The Young's modulus and density reported here for 9 crystals that contain tin are calculated values. They were obtained with UPET, using PET-OMAD-S.

| crystal | structure | Young's modulus (GPa) | density (g/cm³) |
|---|---|---|---|
| Li2ZnSnS4 | I-42m | 48.64 | 3.267 |
| Si5GeSn2 | Pmm2 | 89.17 | 3.975 |
| Si2GeSn | Fmm2 | 72.81 | 4.069 |
| BeSnAs2 | I-42d | 91.38 | 5.257 |
| GeSnTeSe | P4/mmm | 63.21 | 6.243 |
| GeSn2Te3Se | Cm | 45.89 | 6.337 |
| Li3Ag3Sn2 | Pmm2 | 85.68 | 6.981 |
| LaSn3 | Cu3Au type | 45.28 | 7.726 |
| Cu3Ag3Sn2 | Pmm2 | 94.11 | 9.711 |

When the crystals are compared by Young's modulus, no consistent trend in the density is observed. The density is highest for Cu3Ag3Sn2 (9.711 g/cm³) and lowest for Li2ZnSnS4 (3.267 g/cm³).